**Calculated band gaps of crystals of space group Amm2**

The table below lists the band gaps of 8 crystals of space group Amm2, as calculated with r2SCAN in VASP. The structures used here were relaxed beforehand with PBE, a separate method from the one used for the properties. The mean atomic mass listed here is derived from the formula, not computed by the workflow.

\begin{tabular}{lrr}
\hline
crystal & mean atomic mass (u) & band gap (eV) \\
\hline
La3ScO6 & 55.77 & 4.108 \\
KScHf2O6 & 53.70 & 3.897 \\
BaSrZr2O6 & 50.34 & 3.731 \\
NaScZr2O6 & 34.64 & 3.696 \\
ReMoTeO9 & 46.15 & 0.000 \\
La2CdPb & 149.36 & 0.000 \\
HfTi4Nb5Si6 & 62.69 & 0.000 \\
NbW2O8 & 53.51 & 0.000 \\
\hline
\end{tabular}

Sorting the table by band gap does not bring the mean atomic mass into any recognisable order. Averaged over the 3 crystals that contain scandium, the band gap is 3.900 eV. For the rest of the table the mean is 0.746 eV.